Calculations with PBE in CP2K give the surface energy and density of states near the Fermi level of 15 films with (001) faces, collected in the table below.

```
crystal,crystal structure,film,surface energy (J/m²),DOS within 0.2 eV of the Fermi level (states/eV per atom)
ScN(001),rock salt,13.4 Å,1.2,0.014
WGe2(001),I4/mmm,4.1 Å,1.4,1.197
Zr(001),fcc,6.8 Å,1.4,1.896
Ti3Sn(001),Cmcm,9.5 Å,1.5,1.409
ZrSi2(001),Cmcm,3.7 Å,1.6,0.539
Ta2NbGe6(001),C222,13.6 Å,1.7,0.639
TiC(001),rock salt,4.3 Å,1.8,0.208
MnSi(001),P2_13,6.8 Å,1.9,0.609
NiSi(001),Pnma,8.5 Å,1.9,0.527
Pt(001),fcc,21.8 Å,1.9,1.936
Ta(001),bcc,10.0 Å,2.5,0.857
FeB(001),Pnma,6.0 Å,2.7,0.587
Hf2TiN3(001),Immm,18.9 Å,3.0,0.502
TiB(001),Pnma,6.9 Å,3.1,0.799
ZrTa2C3(001),Immm,9.6 Å,3.8,0.379
```

As for density of states near the Fermi level and surface energy, the table gives no sign that one tracks the other.